## Table of mean nearest-neighbour distance, electron affinity, ionisation energy and band gap for films that contain selenium

Calculated here with LDA in CP2K 2026.2: mean nearest-neighbour distance, electron affinity, ionisation energy and band gap of 13 films that contain selenium, one row per crystal.

```
crystal             crystal structure                    film  mean nearest-neighbour distance (Å)  electron affinity (eV)  ionisation energy (eV)  band gap (eV)
K3Se2Cl3O7(010)                     –  8 Å, Se at the surface                               1.8193                    3.49                   5.804           2.32
Zn2SeS(11-20)                     R3m                   5.8 Å                               2.2835                    3.81                   5.830           2.02
Zn3Cd2Se2S3(11-20)                R3m                   7.9 Å                               2.3294                    4.07                   6.071           2.01
Na2Se(110)               antifluorite                   9.7 Å                               2.8258                    2.87                   4.808           1.94
CdSe(110)                 zinc blende                   4.3 Å                               2.5504                    3.90                   5.814           1.91
ZnSe(10-10)                  wurtzite                   6.9 Å                               2.3526                    3.82                   5.677           1.85
CdPbSeS(11-20)                    R3m                   6.0 Å                               2.5275                    3.89                   5.119           1.23
ZnCdSe2(010)                   Pmc2_1                  21.6 Å                               2.4660                    4.56                   5.597           1.04
ZnHgSe2(11-20)                    R3m                  10.4 Å                               2.4494                    4.62                   5.499           0.88
PbSe(001)                           –  9 Å, Pb at the surface                               2.9021                    4.04                   4.770           0.73
SnPb4Se5(010)                    R-3m                   8.6 Å                               2.7900                    4.04                   4.737           0.70
ScBSe3(100)                     I-4m2                   3.6 Å                               2.1329                    4.77                   5.172           0.40
Sc2GeTe2Se2(100)                 Imm2                   8.3 Å                               2.6317                    4.38                   4.764           0.39
```

- Set side by side, band gap and electron affinity mostly run against each other, a larger band gap going with a smaller electron affinity.
- An exception is Zn3Cd2Se2S3(11-20) against CdPbSeS(11-20). Its band gap is larger (2.01 eV against 1.23 eV), yet its electron affinity is larger (4.07 eV against 3.89 eV).
- Similar band gap does not mean similar electron affinity here. Na2Se(110) (1.94 eV) and CdSe(110) (1.91 eV) reach 2.87 eV and 3.90 eV respectively.